This table holds the degree of spin polarisation near the Fermi level and maximum atomic spin moment that I calculated for 6 crystals that contain boron. The calculations were done with revTPSS in VASP 6.6.1. For the structures, I used those obtained earlier by relaxation with PBEsol.

```
crystal	structure	degree of spin polarisation (%)	max. spin moment of an atom (μB)
Fe3NiB2	Fmm2	13.24	2.137
TaMn2B6	P6/mmm	18.32	1.786
FeCoPt2B2	Fmm2	38.44	2.390
FeCoNi2B2	Fmm2	38.49	2.071
MnCoB2	P2_1/m	56.62	1.623
FeCoB2	P2_1/m	68.10	1.090
```

In most cases a larger maximum atomic spin moment goes along with a lower degree of spin polarisation near the Fermi level. FeCoPt2B2 and Fe3NiB2 are an exception. FeCoPt2B2 has the larger maximum atomic spin moment (2.390 μB against 2.137 μB). Yet its degree of spin polarisation near the Fermi level is higher, at 38.44 % against 13.24 %. The highest degree of spin polarisation near the Fermi level in the table belongs to FeCoB2 (68.10 %), the lowest to Fe3NiB2 (13.24 %).